Films that contain sulfur: ionisation energy and electron affinity

Below are the ionisation energy and electron affinity of 16 films that contain sulfur. All values come from calculations with LDA in CP2K. All calculations start from structures previously relaxed with PBEsol.

| crystal | crystal structure | film | ionisation energy (eV) | electron affinity (eV) |
|---|---|---|---|---|
| In2S3(0001) | R-3c | 8.8 Å | 7.0 | 5.33 |
| NiS(101) | P4_2/mmc | 8.5 Å | 5.3 | 5.21 |
| Cu2SnS3(010) | Cc | 11.4 Å | 5.1 | 4.97 |
| In2CS(11-20) | R3m | 7.6 Å | 5.2 | 4.62 |
| CaZrS3(010) | Pnma | 5.5 Å | 6.3 | 4.62 |
| MnCdSeS(11-20) | R3m | 3.8 Å | 4.9 | 4.44 |
| Na3AsS4(001) | I-43m | 10.5 Å | 6.0 | 4.36 |
| CdHg2S3(11-20) | P3m1 | 4.2 Å | 5.8 | 4.31 |
| ZnS(10-10) | P6_3mc | 10.9 Å | 5.1 | 4.26 |
| Ga2S3(010) | Cc | 6.4 Å | 6.1 | 4.16 |
| MgCdSeS(11-20) | R3m | 6.2 Å | 6.0 | 3.93 |
| Ag2S(100) | Cmcm | 4.7 Å | 5.9 | 3.91 |
| Pb5Te2Se2S(010) | R3m | 4.4 Å | 5.0 | 3.75 |
| Na3PS4(001) | I-43m | 17.3 Å | 5.8 | 3.66 |
| NaBS2(110) | P2_1/c | 8.5 Å | 5.2 | 3.19 |
| PbSO3(001) | Pnma | 10.2 Å | 6.2 | 3.00 |

At 5.33 eV, the electron affinity of In2S3(0001) is the largest in the set. That of PbSO3(001), 3.00 eV, is the smallest. Across this set, the ionisation energy does not follow the electron affinity in any clear way. Nearly equal in electron affinity, at 4.44 eV and 4.36 eV, MnCdSeS(11-20) and Na3AsS4(001) still differ clearly in ionisation energy, at 4.9 eV and 6.0 eV. Of the entries, 3 contain sodium, and their mean electron affinity is 3.74 eV, compared with 4.35 eV for the remaining crystals.